The table lists the mean nearest-neighbour distance and surface energy of 10 films with (111) faces that contain iron, calculated with PET-OMat-S in UPET 0.3.1.

| crystal | crystal structure | film | mean nearest-neighbour distance (Å) | surface energy (J/m²) |
|---|---|---|---|---|
| FePd3(111) | Cu3Au type | 6.6 Å | 2.6843 | 1.5 |
| Fe3Ge(111) | Cu3Au type | 4.2 Å | 2.4717 | 1.6 |
| FePt3(111) | Cu3Au type | 8.9 Å | 2.6867 | 1.6 |
| GaFe3(111) | Cu3Au type | 6.2 Å | 2.5332 | 1.8 |
| Fe3Pd(111) | Cu3Au type | 8.6 Å | 2.5572 | 1.9 |
| Fe3Pt(111) | Cu3Au type | 8.5 Å | 2.5970 | 2.0 |
| FeNi3(111) | Cu3Au type | 4.0 Å | 2.4245 | 2.0 |
| FeCo3(111) | Cu3Au type | 8.0 Å | 2.4643 | 2.2 |
| Fe3Ni(111) | Cu3Au type | 10.0 Å | 2.4494 | 2.3 |
| Fe(111) | fcc | 9.8 Å | 2.4446 | 2.5 |

Crystals with a larger mean nearest-neighbour distance mostly showed a lower surface energy. Against this tendency, the mean nearest-neighbour distance of Fe3Pt(111) (2.5970 Å) exceeded that of Fe3Ge(111) (2.4717 Å), while the surface energy of Fe3Pt(111), at 2.0 J/m², was higher than that of Fe3Ge(111), at 1.6 J/m².

A further exception was found for Fe3Ni(111) and FeNi3(111): Fe3Ni(111) had the larger mean nearest-neighbour distance (2.4494 Å against 2.4245 Å), yet its surface energy of 2.3 J/m² was higher than the 2.0 J/m² of FeNi3(111). The extremes of the surface energy were 2.5 J/m² for Fe(111) and 1.5 J/m² for FePd3(111). For Fe3Ge(111) and FeCo3(111), the mean nearest-neighbour distance was almost equal (2.4717 Å against 2.4643 Å), whereas the surface energy differed clearly (1.6 J/m² against 2.2 J/m²).